## Minimum optical phonon frequency, bulk modulus, shear modulus and density of crystals that contain titanium

This table covers 19 crystals that contain titanium. It gives their minimum optical phonon frequency, bulk modulus, shear modulus and density, calculated with PET-OMat-S. The program was UPET 0.3.1.

| crystal | min. optical phonon at Γ (cm⁻¹) | bulk modulus (GPa) | shear modulus (GPa) | density (g/cm³) |
|---|---|---|---|---|
| TiTaN2 (P-6) | 149.7 | 256.7 | 153 | 9.63 |
| Ti2Al3PtRu4 (R3m) | 109.5 | 204.0 | 108 | 9.13 |
| TiNbAl2Ru4 (Pmm2) | 114.3 | 183.8 | 64 | 8.36 |
| TiNbCu3 (I4mm) | 120.9 | 145.0 | 38 | 7.74 |
| ErTiC4 (Pmmm) | 83.7 | 182.7 | 111 | 7.72 |
| HfTi2Nb3C6 (C2/m) | 137.7 | 260.4 | 173 | 7.71 |
| TiMoN (Imma) | 128.4 | 236.9 | 91 | 7.19 |
| TiGaSb (Fdd2) | 71.9 | 90.5 | 56 | 7.03 |
| TiNbAl2Co4 (Pmm2) | 131.1 | 164.1 | 67 | 6.87 |
| TiNb2C3 (Immm) | 168.2 | 278.0 | 168 | 6.76 |
| Ti2InCN2 (Cm) | 100.4 | 197.9 | 95 | 6.29 |
| BaTiTe2H2 (Pmm2) | 62.6 | 53.8 | 32 | 5.98 |
| ZrTiC2 (P-3m1) | 105.7 | 225.8 | 163 | 5.81 |
| TiV2C (Cmcm) | 181.4 | 213.5 | 102 | 5.78 |
| Zr3TiZnAl3 (Pm) | 71.1 | 100.0 | 47 | 5.28 |
| ZrTi2NbSi4 (Pm) | 158.9 | 151.2 | 98 | 5.17 |
| TiNbAl2 (Pmmm) | 101.1 | 125.9 | 60 | 4.89 |
| Ti3NbO8 (Immm) | 74.5 | 207.8 | 98 | 4.53 |
| TiNbAl6 (Cmmm) | 149.7 | 115.1 | 86 | 3.94 |

The highest shear modulus belongs to HfTi2Nb3C6, at 173 GPa. The lowest shear modulus belongs to BaTiTe2H2, at 32 GPa. As a rule, the bulk modulus is higher where the shear modulus is higher. The rule is not strict. Not every pair fits. For ErTiC4 the shear modulus is 111 GPa and the bulk modulus is 182.7 GPa. For TiMoN they are 91 GPa and 236.9 GPa. The bulk modulus of ErTiC4 is lower, although its shear modulus is higher. For the 6 crystals that contain carbon, the shear modulus averages 135 GPa. The remaining crystals average 77 GPa. Not every crystal here has been made. Calculations of this kind cannot tell which ones can be.